For 12 crystals of space group P3m1, we calculated cohesive energies with RPA@HF as implemented in VASP 6.6.1, and the results are collected below. The crystal structures had been relaxed beforehand, using r2SCAN. The formula alone gives the mean atomic mass, so that column does not depend on the calculations.

```
crystal   mean atomic mass (u)  cohesive energy (eV/atom)
LiInTe2                   94.2                       2.52
AlInSbAs                  84.6                       2.92
AlAgSe2                   73.2                       3.22
LiAlTe2                   72.3                       2.89
AlInAsP                   61.9                       3.25
AgGaS2                    60.4                       3.05
GaAgO2                    52.4                       3.70
AlAgS2                    49.7                       3.62
AlAgO2                    41.7                       4.68
GaAlN2                    31.2                       4.80
Si4SnC5                   29.1                       5.63
Si4GeC5                   24.5                       5.88
```

The highest cohesive energy in the table belongs to Si4GeC5 (5.88 eV/atom), the lowest to LiInTe2 (2.52 eV/atom). The cohesive energy and the mean atomic mass tend to move in opposite directions: where the cohesive energy is higher, the mean atomic mass is mostly lower. Look at AlInSbAs and LiAlTe2 to see that the rule is not strict: AlInSbAs has a higher cohesive energy (2.92 eV/atom against 2.89 eV/atom), but a higher mean atomic mass (84.6 u against 72.3 u). Look at AlAgO2 4.68 eV/atom, AlAgS2 3.62 eV/atom, AlAgSe2 3.22 eV/atom: a single element moves down its group, and the cohesive energy goes down every time.